# Young's modulus and density in a set of crystals that contain phosphorus

SIESTA was used with PBE+D3 for all entries. The table holds Young's modulus and density. It covers 14 crystals that contain phosphorus.

| crystal | structure | Young's modulus (GPa) | density (g/cm³) |
|---|---|---|---|
| Mg2PI | R3m | 26.42 | 2.845 |
| MgZnPF | P-6m2 | 85.64 | 3.304 |
| InP | zinc blende | 78.22 | 4.617 |
| Al2AsP | R3m | 108.80 | 3.002 |
| K4ZnAsP | R3m | 20.06 | 2.216 |
| AlGaSbP | P3m1 | 91.34 | 4.136 |
| Al3As2P | Imm2 | 107.72 | 3.226 |
| Mg2PBr | R3m | 26.23 | 2.416 |
| B2PN | Cm | 275.40 | 2.821 |
| In5AsP4 | I-4 | 76.30 | 4.785 |
| Al5As3P2 | R3m | 108.47 | 3.140 |
| B2PN | Amm2 | 200.15 | 2.575 |
| Mg2PCl | R3m | 30.58 | 1.887 |
| Ga2AsP | P-4m2 | 109.92 | 4.592 |

- There is no clear trend between the density and the Young's modulus. High and low values are mixed.
- Among these crystals, In5AsP4 has the highest density. Mg2PCl has the lowest one.
- One element moves down its group in Mg2PCl 1.887 g/cm³, Mg2PBr 2.416 g/cm³, Mg2PI 2.845 g/cm³. Each step raises the density.